The following table gathers 11 films that contain oxygen, together with their surface energy and band gap as calculated at the PBEsol level in VASP.

| crystal | crystal structure | film | surface energy (J/m²) | band gap (eV) |
|---|---|---|---|---|
| HfO2(010) | P2_12_12 | 10.3 Å | 2.95 | 2.51 |
| SnSiO4(100) | Pmn2_1 | 5.9 Å | 0.96 | 1.39 |
| ZrTiO4(001) | C2/m | 14.4 Å | 1.29 | 2.63 |
| YVO4(110) | I4_1/amd | 5.0 Å | 0.78 | 3.13 |
| MgO(11-20) | wurtzite | 6.6 Å | 1.46 | 3.07 |
| Sr2SnO4(110) | Cmce | 5.2 Å | 1.10 | 2.23 |
| TiO2(001) | Pbcn | 12.2 Å | 1.23 | 2.43 |
| LaYV2O8(100) | I-4m2 | 10.9 Å | 0.48 | 2.76 |
| MgZn3O4(11-20) | R3m | 4.8 Å | 1.17 | 1.79 |
| ScInO3(100) | C2/m | 5.7 Å | 0.98 | 1.95 |
| LiBeBO3(010) | P-1 | 7.9 Å | 1.34 | 4.54 |

The band gap ranges from 1.39 eV for SnSiO4(100) up to 4.54 eV for LiBeBO3(010). The surface energy and the band gap do not appear to be related in any clear way for these crystals.